Computed mean nearest-neighbour distance and minimum direct gap of crystals that contain titanium

The table gives mean nearest-neighbour distance and minimum direct gap of 12 crystals that contain titanium. These are calculated values, obtained with PBEsol in VASP 6.6.1. Mean atomic mass is included for reference. It is derived from the formula alone.

| crystal | mean nearest-neighbour distance (Å) | mean atomic mass (u) | minimum direct gap (eV) |
|---|---|---|---|
| HfTiPb2S6 (Amm2) | 2.415 | 83 | 0.9 |
| CsRbTiCl6 (F-43m) | 2.609 | 53 | 2.2 |
| HfTiO4 (P-4m2) | 1.977 | 48 | 2.4 |
| ZrHfTi2O8 (Cmmm) | 1.984 | 41 | 2.2 |
| Ba3Sr5Ti8O24 (P4/mmm) | 2.116 | 40 | 1.8 |
| TiSiSn2O8 (Cmm2) | 1.886 | 37 | 2.0 |
| TiGeO4 (P6_3) | 1.750 | 31 | 4.3 |
| ZrTi3O8 (P2) | 1.891 | 30 | 2.8 |
| Ti2AlCuO6 (R3) | 1.900 | 28 | 1.1 |
| TiO2 (Pbca) | 1.879 | 27 | 2.3 |
| MgTiO3 (P4mm) | 1.877 | 24 | 3.1 |
| Li4TiO4 (Cmcm) | 1.878 | 16 | 4.7 |

Li4TiO4 has the largest minimum direct gap in the table, at 4.7 eV. HfTiPb2S6 has the smallest, at 0.9 eV. The trend is negative. Crystals whose mean nearest-neighbour distance is larger usually show a smaller minimum direct gap.

CsRbTiCl6 and Ti2AlCuO6 do not fit. With 2.609 Å against 1.900 Å, CsRbTiCl6 has the larger mean nearest-neighbour distance. Its minimum direct gap, 2.2 eV, is nonetheless larger than that of Ti2AlCuO6, 1.1 eV. HfTiO4 and TiSiSn2O8 are another exception. HfTiO4 has the larger mean nearest-neighbour distance (1.977 Å against 1.886 Å), but its minimum direct gap is larger (2.4 eV against 2.0 eV). Whether each of these crystals can actually be made is not shown by these calculations. Some are known only on paper.